## Films with (0001) faces: calculated band gap, electron affinity and ionisation energy

The table below lists the band gap, electron affinity and ionisation energy of 17 films with (0001) faces, calculated with HSE06@PBE in GPAW. All structures were first relaxed with PBE and then used unchanged in the calculations.

```
crystal           crystal structure                     film  band gap (eV)  electron affinity (eV)  ionisation energy (eV)
Rh4Ir2S9(0001)                    –   8 Å, Ir at the surface            0.5                    5.20                   5.732
Te(0001)                     P3_121                    6.0 Å            0.7                    5.15                   5.817
K3P(0001)                  P6_3/mmc                   10.1 Å            0.8                    1.73                   2.536
Al5In2N7(0001)                    –  15 Å, In at the surface            1.1                    2.28                   3.333
SrZnCdP2(0001)                    –  15 Å, Zn at the surface            1.2                    4.22                   5.373
Ge15As2N18(0001)                  –   8 Å, As at the surface            2.0                    4.34                   6.360
GaP(0001)                      R-3m                    6.4 Å            2.5                    2.81                   5.319
Si3N4(0001)                       –    7 Å, N at the surface            3.3                    3.41                   6.669
SnO2(0001)                   P3_221                   10.6 Å            3.3                    5.58                   8.856
Ga2O3(0001)                       –   9 Å, Ga at the surface            4.3                    3.86                   8.172
MgSiO3(0001)                    R-3                    4.6 Å            4.8                    1.10                   5.877
MgO(0001)                         –  11 Å, Mg at the surface            4.9                    1.98                   6.863
AlGaO3(0001)                    R-3                    8.9 Å            5.2                    2.65                   7.885
MgGeO3(0001)                    R-3                    9.3 Å            5.3                    1.82                   7.163
Y2O3(0001)                    P-3m1                    5.9 Å            5.5                    2.09                   7.596
SiO2(0001)                   P3_221                   18.4 Å            5.5                    4.26                   9.793
LiTaO3(0001)                    R-3                   19.3 Å            6.3                    1.65                   7.947
```

The largest band gap in the table belongs to LiTaO3(0001), at 6.3 eV, and the smallest to Rh4Ir2S9(0001), at 0.5 eV. Crystals with a larger band gap generally have a higher ionisation energy as well, although the trend is not without exceptions. For MgGeO3(0001) and SnO2(0001) the pattern is reversed: MgGeO3(0001) has the larger band gap (5.3 eV vs 3.3 eV) but the lower ionisation energy (7.163 eV vs 8.856 eV). The 9 crystals that contain oxygen have a mean band gap of 5.0 eV, compared with 1.5 eV for the rest.